**Density and volume per atom of crystals of space group P4/mmm that contain oxygen**

12 crystals of space group P4/mmm that contain oxygen with their density and volume per atom, calculated with PBE in the unnamed code. The mean atomic mass is not calculated but taken from the formula. Volumes from PBE tend to be slightly too large, which makes the densities slightly too low.

```
crystal	density (g/cm³)	mean atomic mass (u)	volume per atom (Å³)
HfO2	10.6	70.2	11.0
HfO3	8.6	56.6	10.9
Cd2SeO	7.0	79.9	19.0
MgCd3O4	6.9	53.2	12.8
KNb3O	6.2	66.8	18.0
MgRuO	6.1	47.1	12.8
MgZn3O4	5.9	35.6	10.0
CaRu2O5	4.9	40.3	13.6
NiO	4.6	37.3	13.5
SrInO4	4.5	44.4	16.5
Na2Nb2O	4.3	49.6	19.1
Ca2AlO2	2.6	27.8	18.0
```

On the whole, the higher the density, the higher the mean atomic mass. An exception is MgZn3O4: its density is higher than that of Na2Nb2O (5.9 g/cm³ against 4.3 g/cm³), yet its mean atomic mass is lower (35.6 u against 49.6 u).

Density is mean atomic mass over volume per atom. Each atom of Na2Nb2O occupies 19.1 Å³, while in MgZn3O4 it is only 10.0 Å³, so Na2Nb2O is less dense although its atoms are heavier. For Cd2SeO and MgCd3O4, density is nearly equal at 7.0 g/cm³ and 6.9 g/cm³, yet mean atomic mass is 79.9 u and 53.2 u. Density is highest for HfO2 (10.6 g/cm³) and lowest for Ca2AlO2 (2.6 g/cm³).